The table below lists the band gap and ionisation energy of 7 single layers that contain oxygen, all calculated with LDA in SIESTA.

| crystal | band gap (eV) | ionisation energy (eV) |
|---|---|---|
| Tl2O | 0.680 | 4.960 |
| PtO2 | 1.669 | 7.135 |
| MgO | 3.306 | 4.978 |
| YIO | 3.420 | 6.409 |
| HfSnO3 | 3.454 | 5.523 |
| PbSeO3 | 3.501 | 5.989 |
| LiHO | 4.659 | 5.349 |

The ionisation energy ranges from 4.960 eV for Tl2O up to 7.135 eV for PtO2. In this table there is no clear relationship between the ionisation energy and the band gap. Although the ionisation energy of Tl2O (4.960 eV) is very close to that of MgO (4.978 eV), the band gap is quite different: 0.680 eV against 3.306 eV.